# Results for crystals that contain caesium: band gap, effective electron mass and mean nearest-neighbour distance

For 9 crystals that contain caesium, the table gives the band gap, effective electron mass and mean nearest-neighbour distance, all calculated in Quantum ESPRESSO 7.5 at the PBEsol level.

| crystal | band gap (eV) | electron mass (mₑ) | mean nearest-neighbour distance (Å) |
|---|---|---|---|
| Cs2PdC2 (P-3m1) | 1.64 | 0.45 | 2.2116 |
| CsKHfF6 (P3m1) | 7.25 | 0.54 | 2.1943 |
| Cs2H2SeSO8 (Pc) | 4.06 | 0.85 | 1.6044 |
| CsNaSe (half-Heusler) | 1.55 | 0.29 | 3.3541 |
| CsRbSnCl6 (F-43m) | 2.51 | 0.51 | 2.7086 |
| Cs4IBr3 (Im-3m) | 4.13 | 0.30 | 3.7385 |
| CsKB6H6 (F-43m) | 4.52 | 0.86 | 1.5036 |
| CsKClF (P4/mmm) | 4.37 | 0.49 | 2.9612 |
| Cs2NaInCl6 (Fm-3m) | 3.09 | 0.42 | 2.7745 |

The mean nearest-neighbour distance ranges from 1.5036 Å for CsKB6H6 up to 3.7385 Å for Cs4IBr3. In most cases, the crystals with a larger mean nearest-neighbour distance show a smaller effective electron mass. Compare CsRbSnCl6 with Cs2PdC2. Although the mean nearest-neighbour distance of CsRbSnCl6 is larger (2.7086 Å against 2.2116 Å), its effective electron mass is larger, at 0.51 mₑ against 0.45 mₑ.

Band gaps from PBEsol tend to be smaller than those found by measurement.